### Values of density and mean nearest-neighbour distance in a set of crystals that contain oxygen

We calculated the density and mean nearest-neighbour distance of 15 crystals that contain oxygen with PET-OMat-S, using UPET, and list them in the following table. The mean atomic mass was obtained from the formula of each crystal, not calculated.

```
crystal      structure  density (g/cm³)  mean atomic mass (u)  mean nearest-neighbour distance (Å)
CrO2          P4_2/mnm             4.66                    28                               1.9116
Li2Mn3SbO8        C2/m             4.44                    31                               1.9655
CaMn4Cu3O12       Im-3             5.29                    32                               1.9482
AlSbO4          P6_3mc             2.45                    35                               1.7629
SrCaZrTiO6        P4/n             4.70                    36                               2.0960
Y2AlRuO6         Fm-3m             6.01                    40                               2.0241
MgCdO2          P4/mmm             5.82                    42                               2.2859
HfTiNbMoO8          P2             5.58                    45                               1.9945
Ce2TiO6          P-3m1             6.42                    47                               2.1811
Sr2NiWO6         Fm-3m             6.65                    51                               2.1316
HfNbO4         P-42_1m             7.39                    56                               2.0768
VPb2SbO6          Amm2             5.92                    68                               1.9505
HfO2              Pnma            11.65                    70                               2.1409
TaAlPb2O6         Pmm2             9.49                    72                               2.0918
InHgO2            R-3m             8.67                    87                               2.2500
```

The density is usually higher where the mean nearest-neighbour distance is larger. MgCdO2 runs against this trend: its mean nearest-neighbour distance is larger than that of TaAlPb2O6 (2.2859 Å against 2.0918 Å), yet its density is lower (5.82 g/cm³ against 9.49 g/cm³). The same kind of exception is seen for SrCaZrTiO6 relative to VPb2SbO6. The mean nearest-neighbour distance of SrCaZrTiO6 is larger at 2.0960 Å versus 1.9505 Å, yet its density of 4.70 g/cm³ is lower than the 5.92 g/cm³ found for VPb2SbO6. The largest mean nearest-neighbour distance in the table belongs to MgCdO2 (2.2859 Å), the smallest mean nearest-neighbour distance to AlSbO4 (1.7629 Å). Sr2NiWO6 and HfO2 nearly match in mean nearest-neighbour distance (2.1316 Å, 2.1409 Å) but not in density (6.65 g/cm³, 11.65 g/cm³).